## Worked example: transverse speed of sound, longitudinal speed of sound, Poisson's ratio and band gap of crystals of space group R3 that contain oxygen

We start from a table of 10 crystals of space group R3 that contain oxygen. The columns give the transverse speed of sound, longitudinal speed of sound, Poisson's ratio and band gap, which were obtained from PBE calculations run in the unnamed code.

| crystal | transverse speed of sound (km/s) | longitudinal speed of sound (km/s) | Poisson's ratio | band gap (eV) |
|---|---|---|---|---|
| LaGaBi2O6 | 2.085 | 4.18 | 0.3343 | 2.53 |
| ZnCdGeSnO6 | 2.578 | 4.78 | 0.2952 | 1.52 |
| LaScAlBiO6 | 2.713 | 5.68 | 0.3519 | 2.72 |
| Zr4TeS3O4 | 2.894 | 5.74 | 0.3294 | 1.93 |
| La2ScAlO6 | 2.980 | 5.86 | 0.3258 | 3.98 |
| Y3GaO6 | 3.286 | 6.37 | 0.3185 | 4.10 |
| Ti2CoNiO6 | 3.717 | 7.37 | 0.3296 | 0.46 |
| Mg2HfSnO6 | 3.743 | 6.60 | 0.2629 | 3.68 |
| MgZnSiGeO6 | 4.157 | 7.62 | 0.2882 | 3.40 |
| Li2TaAsO6 | 4.266 | 6.97 | 0.1998 | 2.72 |

As a rule, transverse speed of sound and longitudinal speed of sound move together in this table. A higher transverse speed of sound tends to come with a higher longitudinal speed of sound, though not in every case. An exception appears with Mg2HfSnO6 and Ti2CoNiO6. Although Mg2HfSnO6 has the higher transverse speed of sound (3.743 km/s against 3.717 km/s), its longitudinal speed of sound of 6.60 km/s is lower than the 7.37 km/s of Ti2CoNiO6.

Measured band gaps are usually larger than those calculated with PBE.